UPET 0.3.1 was used to calculate minimum optical phonon frequency and volume per atom at the PET-MAD-S 1.6 level for 14 crystals that contain phosphorus, and the table reports the values obtained.

| crystal | structure | min. optical phonon at Γ (cm⁻¹) | volume per atom (Å³) |
|---|---|---|---|
| Sc2PBr | P4/mmm | 25.23 | 18.663 |
| Cu3BiP | P-6m2 | -48.53 | 19.532 |
| AlSbPN | R3m | 106.18 | 18.712 |
| AlGa3SbP3 | Amm2 | 56.56 | 22.401 |
| Zr2Ge2PF | P4mm | -90.16 | 17.001 |
| GePbP2 | I-42d | 38.20 | 24.216 |
| Ge3P4 | P31c | 59.25 | 21.994 |
| AlGa3In2P6 | Cm | 58.34 | 22.051 |
| Ga3PN2 | Cmc2_1 | 108.11 | 13.840 |
| CaZn2P2 | P-3m1 | 93.26 | 19.043 |
| Al4Sb3P | P-4m2 | 61.99 | 27.047 |
| Hg2PCl | R3m | -29.84 | 28.356 |
| BaSn2P2 | I4/mmm | 24.13 | 28.984 |
| Mg2PCl | P-6m2 | 78.85 | 22.842 |

No clear relation between volume per atom and minimum optical phonon frequency is seen in this table. The volume per atom is almost equal for Sc2PBr (18.663 Å³) and AlSbPN (18.712 Å³). The minimum optical phonon frequency, however, differs clearly: 25.23 cm⁻¹ against 106.18 cm⁻¹. A negative value in this table is to be read as an imaginary frequency. Where one occurs, the structure is not stable in the form considered.